The table below gives the mean nearest-neighbour distance, bulk modulus and maximum zone-centre phonon frequency without LO shift of 10 crystals that contain oxygen. All values were obtained from MACE-MPA-0 calculations carried out in MACE.

```
crystal        structure  mean nearest-neighbour distance (Å)  bulk modulus (GPa)  max. phonon at Γ, no LO shift (cm⁻¹)
HfTi2Pb3O9          Pmm2                                2.037                70.2                                 719.5
Li2TaNbO6           Amm2                                1.924                63.6                                 820.6
TaNbO4            Pmn2_1                                1.992               214.7                                 624.0
KLaHfO4           P4/nmm                                2.184                77.6                                 770.1
HfNbO4            Pmn2_1                                1.967                87.5                                 667.9
Cu2GeO4            I-42m                                1.837                85.7                                 623.3
Bi4TeSeO4           C2/m                                2.536                85.6                                 411.7
KLi2CuO2            I4mm                                2.022                46.0                                 628.0
KScTi2O6           Fm-3m                                2.091               182.0                                 886.1
TaNbAl2Pb4O12     I4/mmm                                2.115               167.7                                 875.3
```

For the crystals in the table, the bulk modulus and the maximum zone-centre phonon frequency without LO shift appear to be unrelated. The mean bulk modulus is 148.7 GPa for the 3 crystals that contain tantalum and 90.7 GPa for those that do not.